# The lattice parameter c and isotopically pure lattice thermal conductivity at 300 K of crystals of space group R-3

The lattice parameter c and isotopically pure lattice thermal conductivity at 300 K of 7 crystals of space group R-3 were calculated with PET-OMat-S by means of UPET. The values are reported in the table below.

```json
[
  {"crystal": "MgGeO3", "c (Å)": 13.93, "lattice thermal conductivity at 300 K, single isotopes (W/(m K))": 13},
  {"crystal": "CsAlC2O6", "c (Å)": 20.41, "lattice thermal conductivity at 300 K, single isotopes (W/(m K))": 3},
  {"crystal": "CaMgC2O6", "c (Å)": 16.17, "lattice thermal conductivity at 300 K, single isotopes (W/(m K))": 6},
  {"crystal": "CaCdC2O6", "c (Å)": 16.92, "lattice thermal conductivity at 300 K, single isotopes (W/(m K))": 3},
  {"crystal": "RbAlC2O6", "c (Å)": 19.14, "lattice thermal conductivity at 300 K, single isotopes (W/(m K))": 4},
  {"crystal": "MgSnO3", "c (Å)": 14.28, "lattice thermal conductivity at 300 K, single isotopes (W/(m K))": 10},
  {"crystal": "MgSiO3", "c (Å)": 13.72, "lattice thermal conductivity at 300 K, single isotopes (W/(m K))": 21}
]
```

In the series MgSiO3 21 W/(m K), MgGeO3 13 W/(m K), MgSnO3 10 W/(m K), in which a single element is replaced by the next one down its group, the isotopically pure lattice thermal conductivity at 300 K falls at each step. The isotopically pure lattice thermal conductivity at 300 K and the lattice parameter c are broadly related in the opposite sense, a higher isotopically pure lattice thermal conductivity at 300 K usually going with a smaller lattice parameter c. The tendency does not hold for RbAlC2O6 and CaCdC2O6. Here RbAlC2O6 has the higher isotopically pure lattice thermal conductivity at 300 K (4 W/(m K), against 3 W/(m K) for CaCdC2O6), but its lattice parameter c, 19.14 Å, is larger than the 16.92 Å found for CaCdC2O6. Of the crystals listed, 4 contain carbon. Their mean isotopically pure lattice thermal conductivity at 300 K is 4 W/(m K), against 15 W/(m K) for the others.